For 12 crystals of space group Pmm2, the volume per atom, Fermi velocity, lattice parameter c and density were calculated with SCAN using VASP 6.6.1, and the results are collected below.

```
crystal   volume per atom (Å³)  mean Fermi velocity (×10⁵ m/s)  c (Å)  density (g/cm³)
W2SiC                    12.92                             3.6  6.106             13.1
Ta2SiC                   14.22                             3.5  6.444             11.7
VWN2                      9.32                             4.1  4.836             11.7
TaNbC2                   11.44                             3.6  5.269             10.8
HfMoSi2                  15.79                             6.0  4.852              8.7
NbMoC2                   11.00                             3.7  5.163              8.0
VMoN2                     9.29                             3.9  4.845              7.8
HgSnTeSe                 28.50                             7.2  4.532              7.7
ZrMoSi2                  16.32                             5.6  4.957              6.2
TiVN2                     9.11                             2.2  4.873              5.8
TiMoSi2                  14.41                             5.7  4.637              5.8
AlGaSbN                  18.29                             8.0  5.655              5.3
```

The volume per atom mostly rises along with the Fermi velocity. VWN2 does not fit this tendency. Its Fermi velocity is higher than that of Ta2SiC (4.1 ×10⁵ m/s against 3.5 ×10⁵ m/s), yet its volume per atom is smaller (9.32 Å³ against 14.22 Å³). VMoN2 and W2SiC are a further exception. VMoN2 has the higher Fermi velocity (3.9 ×10⁵ m/s against 3.6 ×10⁵ m/s), yet its volume per atom is smaller (9.29 Å³ against 12.92 Å³). For the 3 crystals that contain vanadium, the mean Fermi velocity is 3.4 ×10⁵ m/s, while the other crystals average 5.2 ×10⁵ m/s.